**Computed density and elastic constant C44 of selected crystals that contain indium**

This brief collects calculated values of density and elastic constant C44 for 7 crystals that contain indium. All calculations were done with MACE-MPA-0 in MACE.

```
crystal             density (g/cm³)  C44 (GPa)
Y2ScInN4 (R-3m)               6.056       91.0
InRh (CsCl type)             10.649       75.2
ScInPdPt (F-43m)             10.688       69.0
InN (zinc blende)             6.598       68.4
Zr6InCoSb (P-62m)             7.285       62.9
InFeCo4NiSb (R-3m)            9.344       39.8
AlInHgO4 (R3m)                7.446       18.9
```

Across these entries, the elastic constant C44 and the density vary without an evident pattern between them. Compare ScInPdPt (elastic constant C44 69.0 GPa, density 10.688 g/cm³) with InN (elastic constant C44 68.4 GPa, density 6.598 g/cm³): the first property is nearly equal, the second is not.